# Electron affinity, minimum direct gap and mean nearest-neighbour distance calculated for films that contain nitrogen

We consider 7 films that contain nitrogen. Their electron affinity, minimum direct gap and mean nearest-neighbour distance were calculated at the r2SCAN+D3(BJ)-ATM level with the unnamed plane-wave code and are listed in the table.

```
crystal,crystal structure,film,electron affinity (eV),minimum direct gap (eV),mean nearest-neighbour distance (Å)
SiGeN2O(001),P2_1,19.2 Å,3.4,3.526,1.69
Al2GaInN4(100),I-4,9.1 Å,4.3,0.799,1.87
ScInN2(11-20),P3m1,8.9 Å,3.2,1.642,2.07
InN(10-10),wurtzite,12.3 Å,4.9,0.345,2.11
Sc4InN5(110),I4/mmm,9.1 Å,2.7,1.242,2.20
Sc3InN4(110),P4/mmm,6.8 Å,2.4,1.599,2.21
YScInN3(010),Imm2,7.1 Å,2.3,1.814,2.28
```

A larger mean nearest-neighbour distance is mostly accompanied by a smaller electron affinity in this set, though not in every case. Compared with SiGeN2O(001), InN(10-10) has a larger mean nearest-neighbour distance (2.11 Å versus 1.69 Å) but an electron affinity that is larger (4.9 eV versus 3.4 eV), contrary to the general tendency. Among these crystals, InN(10-10) has the largest electron affinity, 4.9 eV, and YScInN3(010) the smallest, 2.3 eV.